For 8 crystals of space group R-3m that contain boron, we calculated the band gap and formation energy with PBE, using SIESTA 5.4.2. The results are collected in the table below.

| crystal | band gap (eV) | formation energy (eV/atom) |
|---|---|---|
| MoB2 | 0.0 | -0.4808 |
| Sr2BBrN2 | 2.5 | -1.6221 |
| K2ZrB2O6 | 3.4 | -2.6765 |
| Sr2BIN2 | 2.5 | -1.5139 |
| Sr2BN2Cl | 2.5 | -1.6904 |
| Ba2HgB2O6 | 1.7 | -2.4938 |
| ScBN2 | 0.2 | -0.4700 |
| ZrTi2B6 | 0.0 | -1.0513 |

Broadly, where the band gap is larger, the formation energy is lower. The trend does not hold for Sr2BBrN2 and Ba2HgB2O6. Although the band gap of Sr2BBrN2 is larger (2.5 eV versus 1.7 eV), its formation energy (-1.6221 eV/atom) is higher than that of Ba2HgB2O6 (-2.4938 eV/atom). Splitting the table, we find a mean band gap of 2.5 eV for the 3 crystals that contain strontium and of 1.1 eV for all others.